The table below lists the density and mean nearest-neighbour distance of 9 crystals of space group P2/m that contain tungsten, calculated with EAM in LAMMPS 22 Jul 2025. It should be added that the mean atomic mass follows from the formula alone and is not an outcome of the calculations.

```
crystal  density (g/cm³)  mean atomic mass (u)  mean nearest-neighbour distance (Å)
CuW3                16.6                   154                                2.675
PtW3                19.1                   187                                2.715
Ta7W                17.0                   181                                2.817
ReW3                20.3                   184                                2.683
Ta5W                17.1                   181                                2.795
TaW                 18.0                   182                                2.741
TaW3                18.7                   183                                2.740
WMo5                11.7                   111                                2.729
AlW7                16.9                   164                                2.722
```

ReW3 shows the highest density in the set, 20.3 g/cm³, while the lowest density, 11.7 g/cm³, is found for WMo5. The data suggest a general tendency: where the density is higher, the mean atomic mass is usually higher too. ReW3 and PtW3 go against this tendency. ReW3 has the higher density of the two (20.3 g/cm³ against 19.1 g/cm³). Yet its mean atomic mass is lower: 184 u against 187 u. Although the atoms of PtW3 are heavier, it is the less dense of the two. This follows from the volume per atom, which is 16.2 Å³ for PtW3 against 15.1 Å³ for ReW3.